### Table of density of states near the Fermi level and mean nearest-neighbour distance for crystals that contain tungsten

Here you find 8 crystals that contain tungsten. For each of them, the density of states near the Fermi level and mean nearest-neighbour distance were calculated with PBE in CP2K, and the table shows the results.

| crystal | structure | DOS within 0.2 eV of the Fermi level (states/eV per atom) | mean nearest-neighbour distance (Å) |
|---|---|---|---|
| WCO | C2/m | 0.374 | 1.896 |
| TiNi3Ir3W | Pmm2 | 0.582 | 2.623 |
| WMoSi2Ge2 | Cmmm | 0.167 | 2.645 |
| NiPtW | Imm2 | 0.601 | 2.654 |
| AgW2 | I4/mmm | 0.604 | 2.688 |
| WGe2 | I4/mmm | 0.309 | 2.709 |
| NbW5 | Cmmm | 0.430 | 2.744 |
| NbW2Mo | P4mm | 0.455 | 2.766 |

Of all crystals in the table, AgW2 has the highest density of states near the Fermi level (0.604 states/eV per atom), and WMoSi2Ge2 has the lowest density of states near the Fermi level (0.167 states/eV per atom). In this table, the mean nearest-neighbour distance and the density of states near the Fermi level show no clear relation. Compare WMoSi2Ge2 and NiPtW. Their mean nearest-neighbour distance is almost equal, at 2.645 Å and 2.654 Å, while the density of states near the Fermi level is 0.167 states/eV per atom for WMoSi2Ge2 and 0.601 states/eV per atom for NiPtW.